# Overview of band gap and electron affinity in sheets that contain platinum

The values of band gap and electron affinity shown here for 10 sheets that contain platinum come from HSE06@PBE calculations carried out in GPAW. The geometries used here come from an earlier relaxation with PBE+D3(BJ).

<table>
<tr><th>crystal</th><th>form</th><th>band gap (eV)</th><th>electron affinity (eV)</th></tr>
<tr><td>PtTe2</td><td>turned 180°, Te over Te</td><td>0.617</td><td>4.2</td></tr>
<tr><td>HfPt2Se6</td><td>single layer</td><td>1.226</td><td>4.3</td></tr>
<tr><td>HfPtSe4</td><td>single layer</td><td>1.215</td><td>4.3</td></tr>
<tr><td>PtSe2</td><td>parallel, Se over Se</td><td>1.353</td><td>4.3</td></tr>
<tr><td>PtS2</td><td>single layer</td><td>2.669</td><td>4.3</td></tr>
<tr><td>PtSnS4</td><td>3 layers</td><td>1.855</td><td>4.7</td></tr>
<tr><td>Hf4PtSe2S8</td><td>single layer</td><td>1.607</td><td>4.7</td></tr>
<tr><td>HfPtS4</td><td>2 layers</td><td>1.639</td><td>4.9</td></tr>
<tr><td>PdPtCl4</td><td>2 layers</td><td>2.441</td><td>4.9</td></tr>
<tr><td>PtO2</td><td>parallel, O over O</td><td>3.054</td><td>5.0</td></tr>
</table>

In this set, PtTe2 has the smallest band gap, at 0.617 eV, and PtO2 the largest band gap, at 3.054 eV. A larger band gap tends to go with a larger electron affinity, although not in every case. This does not hold for PtS2 and Hf4PtSe2S8. The band gap of PtS2 is larger (2.669 eV against 1.607 eV), but its electron affinity of 4.3 eV is smaller than the 4.7 eV of Hf4PtSe2S8. Averaged over the 4 entries that contain selenium, the band gap comes to 1.350 eV, against 2.046 eV for the remaining crystals.